### Computed Young's modulus and lattice parameter a of crystals with the Heusler structure

For 10 crystals with the Heusler structure, I calculated the Young's modulus and lattice parameter a with PET-OMat-S in UPET, and the results are in the table below.

| crystal | Young's modulus (GPa) | a (Å) |
|---|---|---|
| ZnNi2Si | 117 | 5.688 |
| VFeRu2 | 251 | 5.991 |
| AlFe2Sn | 198 | 5.995 |
| NaLi2P | 65 | 6.244 |
| TiTaRu2 | 200 | 6.254 |
| Hf2TiMo | 61 | 6.721 |
| KNa2As | 28 | 7.447 |
| Li2NdSm | 25 | 7.611 |
| KNa2Sb | 28 | 7.810 |
| KNa2Bi | 23 | 7.980 |

VFeRu2 has the highest Young's modulus in the table, at 251 GPa, and KNa2Bi the lowest, at 23 GPa. On the whole, the Young's modulus falls as the lattice parameter a rises in this table. TiTaRu2 doesn't follow this. Its lattice parameter a is larger than that of ZnNi2Si (6.254 Å against 5.688 Å), yet its Young's modulus, 200 GPa, is higher than the 117 GPa of ZnNi2Si.